The table below covers 9 platinum-doped crystals. For each one it gives the density of states near the Fermi level and substitution energy as I computed them with r2SCAN in the unnamed plane-wave code.

```
crystal,crystal structure,defect,DOS within 0.4 eV of the Fermi level (states/eV per atom),substitution energy (eV)
TiN,rock salt,"Pt-doped, cell of 54 atoms",0.46,8.1
AlRu,CsCl type,"Pt-doped, cell of 32 atoms",0.75,2.0
Co3NiSi4,R3,"Pt-doped, cell of 32 atoms",0.33,0.6
CuPd,CsCl type,"Pt-doped, cell of 32 atoms",1.03,0.5
IrGe4,P3_121,"Pt-doped, cell of 30 atoms",0.20,0.1
AuSn,NiAs type,"Pt-doped, cell of 32 atoms",0.32,-0.9
V3Co,Pm-3n,"Pt-doped, cell of 32 atoms",1.00,-1.2
ThNi2,cubic Laves,"Pt-doped, cell of 24 atoms",0.96,-1.3
Al4CuRu,P4/nmm,"Pt-doped, cell of 24 atoms",0.39,-1.8
```

I get the highest substitution energy for Pt-doped TiN, 8.1 eV, and the lowest substitution energy for Pt-doped Al4CuRu, -1.8 eV. In this set, the density of states near the Fermi level and the substitution energy don't seem to be connected in any obvious way. All defects here are neutral, with energies given for atoms exchanged with the pure elements.